# Point defects in crystals that contain tantalum compared by density of states near the Fermi level and substitution energy

The table lists the density of states near the Fermi level and substitution energy of 7 point defects in crystals that contain tantalum. All values were calculated with PBE+D3(BJ) in VASP.

<table>
<tr><th>crystal</th><th>crystal structure</th><th>defect</th><th>DOS within 0.4 eV of the Fermi level (states/eV per atom)</th><th>substitution energy (eV)</th></tr>
<tr><td>TaBiSe4</td><td>P-6m2</td><td>Mg-doped, −1.5% biaxial strain in the (0001) plane, cell of 24 atoms</td><td>0.7</td><td>-1.61</td></tr>
<tr><td>TaWS4</td><td>P-6m2</td><td>Nb-doped, cell of 24 atoms</td><td>0.3</td><td>-0.01</td></tr>
<tr><td>Ta2Se</td><td>P4/nmm</td><td>Hf-doped, cell of 24 atoms</td><td>0.5</td><td>-1.10</td></tr>
<tr><td>TaMoSe2S2</td><td>P-6m2</td><td>Re-doped, cell of 24 atoms</td><td>0.2</td><td>0.79</td></tr>
<tr><td>TaSnSe2S2</td><td>Pm</td><td>P-doped, cell of 24 atoms</td><td>0.3</td><td>1.56</td></tr>
<tr><td>HfTaTe2Se2</td><td>Pm</td><td>S-doped, cell of 24 atoms</td><td>0.4</td><td>-0.51</td></tr>
<tr><td>Ta2WMoS8</td><td>Cm</td><td>Cl-doped, cell of 24 atoms</td><td>0.3</td><td>-0.34</td></tr>
</table>

A trend links the two properties. When the substitution energy is higher, the density of states near the Fermi level is usually lower. P-doped TaSnSe2S2 and Re-doped TaMoSe2S2 go against this trend. The substitution energy of P-doped TaSnSe2S2 is higher (1.56 eV against 0.79 eV). Yet its density of states near the Fermi level is higher: 0.3 states/eV per atom against 0.2 states/eV per atom. The 4 crystals that contain sulfur have a mean density of states near the Fermi level of 0.3 states/eV per atom. The others have a mean of 0.5 states/eV per atom. The density of states near the Fermi level ranges from 0.2 states/eV per atom for Re-doped TaMoSe2S2 to 0.7 states/eV per atom for Mg-doped TaBiSe4. Neutral defects are assumed throughout. Energies refer to the pure elements as the source and sink of atoms.